Calculated values of mean nearest-neighbour distance and maximum atomic spin moment for 9 elemental crystals are given below. All runs used LDA in Quantum ESPRESSO.

| crystal | mean nearest-neighbour distance (Å) | max. spin moment of an atom (μB) |
|---|---|---|
| Fe (bcc) | 2.38 | 2.052 |
| Co (Fd-3m) | 2.37 | 1.775 |
| Co (bcc) | 2.37 | 1.727 |
| Ni (P6_3/mmc) | 2.42 | 0.645 |
| Ni (I4/mmm) | 2.37 | 0.604 |
| Ni (Fd-3m) | 2.36 | 0.513 |
| Ni (bcc) | 2.35 | 0.450 |
| Fe (fcc) | 2.39 | 0.001 |
| Rh (bcc) | 2.61 | 0.000 |

Across these crystals, the mean nearest-neighbour distance showed no clear dependence on the maximum atomic spin moment. At the top of the range for mean nearest-neighbour distance stood Rh with 2.61 Å, and at the bottom stood Ni (bcc) with 2.35 Å.